# Calculated outward shift of the neighbours and maximum shift of a host atom of cerium vacancies

The following table gives outward shift of the neighbours and maximum shift of a host atom for 6 cerium vacancies. The values were obtained from PBEsol calculations performed with VASP 6.6.1.

```
crystal,crystal structure,defect,mean outward shift of neighbours (Å),max. shift of a host atom (Å)
CeO2,fluorite,"Ce vacancy, cell of 23 atoms",0.10,0.104
CeB6,Pm-3m,"Ce vacancy, cell of 27 atoms",-0.01,0.009
CeAl2,cubic Laves,"Ce vacancy, cell of 23 atoms",-0.01,0.131
Ce,fcc,"Ce vacancy, cell of 26 atoms",-0.09,0.093
CeNiAs,P6_3/mmc,"Ce vacancy, cell of 23 atoms",0.01,0.073
CeCu2Si2,I4/mmm,"Ce vacancy, cell of 24 atoms",-0.01,0.017
```

The maximum shift of a host atom ranges from 0.009 Å for the Ce vacancy in CeB6 to 0.131 Å for the Ce vacancy in CeAl2. Within this set, the outward shift of the neighbours shows no consistent dependence on the maximum shift of a host atom.